Each of the 6 crystals that contain europium in this table has its maximum atomic spin moment and Young's modulus from a PBEsol calculation run in VASP.

```
crystal,max. spin moment of an atom (μB),Young's modulus (GPa)
LaEuO3 (P3m1),6.036,119.00
EuB6 (Pm-3m),6.469,260.58
EuS (rock salt),6.530,109.32
EuO (rock salt),6.548,179.29
EuSe (rock salt),6.567,88.96
EuTe (rock salt),6.597,65.58
```

Of all the crystals listed, EuB6 has the highest Young's modulus (260.58 GPa) and EuTe the lowest Young's modulus (65.58 GPa). As a rule, though not without exceptions, the Young's modulus is lower where the maximum atomic spin moment is larger. The rule does not hold for every pair. EuB6 has a larger maximum atomic spin moment than LaEuO3 (6.469 μB against 6.036 μB), yet a higher Young's modulus (260.58 GPa against 119.00 GPa).